Transverse speed of sound and shear modulus calculated for crystals of four elements

The following table summarizes the transverse speed of sound and shear modulus of 17 crystals of four elements, as calculated with SevenNet at the SevenNet-0+D3(BJ) level.

```json
[
  {"crystal": "KNa4AuSb2 (R-3m)", "transverse speed of sound (km/s)": 1.2, "shear modulus (GPa)": 6},
  {"crystal": "ZnCd2HgTe4 (Cm)", "transverse speed of sound (km/s)": 1.2, "shear modulus (GPa)": 9},
  {"crystal": "Cd2HgSeS2 (Imm2)", "transverse speed of sound (km/s)": 1.3, "shear modulus (GPa)": 10},
  {"crystal": "SrLi3InTe4 (P-43m)", "transverse speed of sound (km/s)": 1.4, "shear modulus (GPa)": 8},
  {"crystal": "La3GdPt4Bi4 (P-43m)", "transverse speed of sound (km/s)": 1.5, "shear modulus (GPa)": 27},
  {"crystal": "Cs2GePbCl6 (Fm-3m)", "transverse speed of sound (km/s)": 1.6, "shear modulus (GPa)": 10},
  {"crystal": "Mg2Zn3Cd2Se7 (R3m)", "transverse speed of sound (km/s)": 1.8, "shear modulus (GPa)": 15},
  {"crystal": "Li2HgGeO4 (C222_1)", "transverse speed of sound (km/s)": 2.0, "shear modulus (GPa)": 22},
  {"crystal": "AlGaSbAs (P3m1)", "transverse speed of sound (km/s)": 2.0, "shear modulus (GPa)": 20},
  {"crystal": "YAgSO (Pmm2)", "transverse speed of sound (km/s)": 2.1, "shear modulus (GPa)": 25},
  {"crystal": "AlIn2PN2 (Cm)", "transverse speed of sound (km/s)": 2.3, "shear modulus (GPa)": 28},
  {"crystal": "Sr2NiSeO6 (I4/m)", "transverse speed of sound (km/s)": 3.0, "shear modulus (GPa)": 54},
  {"crystal": "AlGa3B2P6 (Pm)", "transverse speed of sound (km/s)": 3.1, "shear modulus (GPa)": 34},
  {"crystal": "TaNbGa2O8 (Cm)", "transverse speed of sound (km/s)": 3.1, "shear modulus (GPa)": 57},
  {"crystal": "Li8Ge2SO7 (Pm)", "transverse speed of sound (km/s)": 3.5, "shear modulus (GPa)": 37},
  {"crystal": "LaY3Zr4O14 (R-3m)", "transverse speed of sound (km/s)": 3.8, "shear modulus (GPa)": 79},
  {"crystal": "Ti2SiGeO8 (Imm2)", "transverse speed of sound (km/s)": 5.0, "shear modulus (GPa)": 115}
]
```

On the whole, crystals with a higher shear modulus are found to have a higher transverse speed of sound. A deviation is observed for La3GdPt4Bi4 compared with AlGaSbAs. Its shear modulus is higher (27 GPa against 20 GPa), but its transverse speed of sound (1.5 km/s) is lower than that of AlGaSbAs (2.0 km/s). Among the crystals considered, Ti2SiGeO8 has the highest shear modulus, at 115 GPa, while the lowest shear modulus, 6 GPa, is obtained for KNa4AuSb2. For the 7 crystals that contain oxygen, the shear modulus averages 56 GPa, against 17 GPa for all other entries.